Survey of band gap, formation energy and mean nearest-neighbour distance across crystals that contain beryllium

The table lists 14 crystals that contain beryllium with their band gap, formation energy and mean nearest-neighbour distance. All values were calculated with r2SCAN in VASP.

```
crystal,band gap (eV),formation energy (eV/atom),mean nearest-neighbour distance (Å)
ZnBePb2As4 (Ama2),0.0,-0.10,2.406
Be3InSb2P (P-6m2),0.0,0.05,2.386
LiBe2Ge2 (P4/nmm),0.0,-0.01,2.385
Be2Pd3 (I4/mmm),0.0,-0.56,2.388
TaBe12 (I4/mmm),0.0,-0.15,2.162
BeAg2SnS4 (I-42m),0.8,-0.52,2.277
Be2SiGeAs3P (P1),0.9,-0.30,2.239
MgBe2P2 (P-3m1),1.1,-0.57,2.300
BeS (rock salt),1.3,-0.61,2.316
NaBeAs (P6_3/mmc),1.7,-0.54,2.508
MgBeHgS3 (P3m1),1.7,-0.90,2.289
Be4TeSe3 (P-43m),2.5,-0.79,2.280
ZnBeSe2 (I-42d),3.2,-0.88,2.298
BeF2 (P3_121),9.4,-3.51,1.546
```

Among these crystals, the formation energy of Be3InSb2P is highest, namely 0.05 eV/atom. That of BeF2 is lowest, namely -3.51 eV/atom. Crystals with a larger band gap tend to have a lower formation energy. The rule is not strict. Not every pair follows this. Be2SiGeAs3P has a band gap of 0.9 eV, and Be2Pd3 one of 0.0 eV. The formation energy of Be2SiGeAs3P is higher, however, at -0.30 eV/atom compared with -0.56 eV/atom.